The calculated minimum optical phonon frequency, maximum zone-centre phonon frequency without LO shift, formation energy and elastic constant C13 of a set of crystals of three elements

The table brings together 8 crystals of three elements and their minimum optical phonon frequency, maximum zone-centre phonon frequency without LO shift, formation energy and elastic constant C13, every figure the result of a calculation with r2SCAN+D3(BJ), run in GPAW.

| crystal | structure | min. optical phonon at Γ (cm⁻¹) | max. phonon at Γ, no LO shift (cm⁻¹) | formation energy (eV/atom) | C13 (GPa) |
|---|---|---|---|---|---|
| GaIn3Te4 | P3m1 | 16.6 | 246.62 | -0.4315 | 9 |
| GaIn3Se4 | P3m1 | 18.4 | 267.27 | -0.6551 | 11 |
| Al2TeSe | P6_3mc | 18.6 | 451.01 | -0.5907 | 8 |
| GaInS2 | P-6m2 | 19.9 | 350.98 | -0.7754 | 12 |
| In4Se3S | P3m1 | 20.1 | 269.38 | -0.6893 | 13 |
| Al4Se3S | P3m1 | 21.9 | 474.90 | -0.8688 | 9 |
| KNaTe | P4/nmm | 61.4 | 197.50 | -1.2154 | 14 |
| GaBP2 | P-4m2 | 175.4 | 687.09 | -0.2592 | 76 |

The elastic constant C13 and the minimum optical phonon frequency move together for most of these crystals, a higher elastic constant C13 generally coming with a higher minimum optical phonon frequency. One pair that breaks the pattern is GaInS2 and Al4Se3S. Although GaInS2 has a higher elastic constant C13 (12 GPa, compared with 9 GPa for Al4Se3S), its minimum optical phonon frequency is lower (19.9 cm⁻¹, compared with 21.9 cm⁻¹).